Here are 8 crystals that contain arsenic with their band gaps. The values were calculated with HLE16, using VASP. For the crystal structures, a relaxation with another method, r2SCAN, was done first. The mean atomic mass is fixed by the formula, so it is not something the calculations produced.

| crystal | structure | band gap (eV) | mean atomic mass (u) |
|---|---|---|---|
| Ga4In2Sb3As3 | P3m1 | 0.00 | 91.5 |
| In5As3P2 | R3m | 0.40 | 86.1 |
| In6SbAsP4 | C222 | 0.52 | 84.1 |
| Al2Ga4Sb3As3 | P3m1 | 0.18 | 76.9 |
| Ga4SbAs2P | R3m | 0.00 | 72.7 |
| Ga6SbAsP4 | C222 | 1.28 | 61.6 |
| Al4SbAs2P | R3m | 1.12 | 51.3 |
| Al5As3P2 | R3m | 2.61 | 42.2 |

There is a tendency for a larger band gap to go with a lower mean atomic mass. It is a tendency, not a strict rule. The tendency does not hold for In5As3P2 and Ga4SbAs2P. Although In5As3P2 has a larger band gap (0.40 eV against 0.00 eV), its mean atomic mass (86.1 u) is higher than that of Ga4SbAs2P (72.7 u). If you separate out the 3 crystals that contain aluminium, their mean band gap is 1.30 eV, compared with 0.44 eV for the rest.